### Table of density of states near the Fermi level and work function for films that contain silicon

This step of the workflow collects the density of states near the Fermi level and work function of 12 films that contain silicon, each calculated with PBEsol using SIESTA 5.4.2.

| crystal | crystal structure | film | DOS within 0.2 eV of the Fermi level (states/eV per atom) | work function (eV) |
|---|---|---|---|---|
| AlPd4Si3(001) | – | 12 Å, Al at the surface | 0.3 | 3.87 |
| NiSi2(111) | fluorite | 18.7 Å | 0.3 | 4.53 |
| PtSi(010) | Pnma | 9.0 Å | 0.3 | 4.92 |
| CoNiSi4(11-20) | R-3m | 7.5 Å | 0.4 | 4.88 |
| Ni3Cu2Si4(111) | – | 9 Å, Cu at the surface | 0.4 | 4.03 |
| CoNi2Si3(001) | – | 8 Å, Co at the surface | 0.4 | 4.46 |
| PdSi(100) | Pnma | 5.6 Å | 0.4 | 4.94 |
| CaSi2(11-20) | R-3m | 5.8 Å | 0.4 | 3.37 |
| W2SiC(11-20) | P-6m2 | 7.4 Å | 0.5 | 4.23 |
| TiNiSi4(11-20) | R-3m | 3.6 Å | 0.5 | 4.15 |
| Y2Al3SiSn(010) | Cm | 8.2 Å | 0.5 | 3.76 |
| Ni2Si(010) | Pnma | 5.6 Å | 0.6 | 4.87 |

The two ends of the work function column are PdSi(100), whose value of 4.94 eV is the largest, and CaSi2(11-20), whose value of 3.37 eV is the smallest. Knowing the work function of a crystal in this set says little about its density of states near the Fermi level. For PtSi(010) the work function is 4.92 eV, and for Ni2Si(010) it is 4.87 eV, which is almost the same. The density of states near the Fermi level, on the other hand, is 0.3 states/eV per atom for PtSi(010) and 0.6 states/eV per atom for Ni2Si(010).